Fermi velocity, lattice parameter b and lattice parameter a of crystals of space group Pmmm

For 11 crystals of space group Pmmm, the Fermi velocity, lattice parameter b and lattice parameter a were calculated with PBEsol using GPAW 26.7.0. The results are collected in the following table.

<table>
<tr><th>crystal</th><th>mean Fermi velocity (×10⁵ m/s)</th><th>b (Å)</th><th>a (Å)</th></tr>
<tr><td>NbPtSi2</td><td>4.94</td><td>4.20</td><td>3.24</td></tr>
<tr><td>AlCuIr</td><td>7.91</td><td>4.18</td><td>2.69</td></tr>
<tr><td>Ta2AlIr</td><td>4.13</td><td>4.04</td><td>2.85</td></tr>
<tr><td>TiPdSi2</td><td>4.53</td><td>3.90</td><td>3.51</td></tr>
<tr><td>HfTiSi2</td><td>4.50</td><td>3.84</td><td>3.75</td></tr>
<tr><td>TiVGe2</td><td>3.71</td><td>3.75</td><td>3.50</td></tr>
<tr><td>NbCoNiRu</td><td>3.02</td><td>3.71</td><td>3.66</td></tr>
<tr><td>AlNiCuMo</td><td>2.55</td><td>3.69</td><td>3.66</td></tr>
<tr><td>CoNiIrW</td><td>2.53</td><td>3.64</td><td>3.64</td></tr>
<tr><td>MnFeNi2</td><td>2.26</td><td>3.54</td><td>2.48</td></tr>
<tr><td>MnFeCoNi</td><td>2.47</td><td>3.47</td><td>3.46</td></tr>
</table>

- Among the entries, AlCuIr has the highest Fermi velocity, at 7.91 ×10⁵ m/s, and MnFeNi2 has the lowest Fermi velocity, at 2.26 ×10⁵ m/s.
- Ordering the crystals by lattice parameter b shows that the Fermi velocity mostly follows. Those with a larger lattice parameter b usually have a higher Fermi velocity.
- The trend does not hold for all pairs. The lattice parameter b of NbPtSi2 is larger than that of AlCuIr (4.20 Å against 4.18 Å), but its Fermi velocity is lower (4.94 ×10⁵ m/s against 7.91 ×10⁵ m/s).
- The 5 crystals that contain nickel have a mean Fermi velocity of 2.57 ×10⁵ m/s, compared with 4.95 ×10⁵ m/s for the remaining ones.
- Although the lattice parameter b of NbPtSi2 (4.20 Å) is close to that of AlCuIr (4.18 Å), the two differ clearly in Fermi velocity, with 4.94 ×10⁵ m/s against 7.91 ×10⁵ m/s.